**Elastic constant C13 and minimum optical phonon frequency calculated for crystals that contain carbon**

We calculated the elastic constant C13 and minimum optical phonon frequency of 11 crystals that contain carbon with PET-OMAD-S, using UPET, and collect the results in the table below.

```
crystal,structure,C13 (GPa),min. optical phonon at Γ (cm⁻¹)
ZrVC2,P4/mmm,105,229
HfTaC2,P-6m2,181,145
NbVSiC,R3m,144,143
Hf2TaC3,I4/mmm,89,128
ZrWC,P3m1,138,128
TaWSiC,R3m,227,105
WGeC2,P3m1,133,84
WMoCO,P3m1,249,69
Nb6WAs5C2,P3m1,147,53
GeSn4C,P3m1,43,27
Ge3Pb5C2,I-4m2,44,17
```

Within this set, the elastic constant C13 and the minimum optical phonon frequency show no clear relation to each other. Averaged over the 3 crystals that contain germanium, the minimum optical phonon frequency is 43 cm⁻¹, against 125 cm⁻¹ for the others. The minimum optical phonon frequency ranges from 17 cm⁻¹ for Ge3Pb5C2 to 229 cm⁻¹ for ZrVC2.

Not every crystal treated here is necessarily one that can be made, since calculations of this kind do not show this, and some exist only on paper.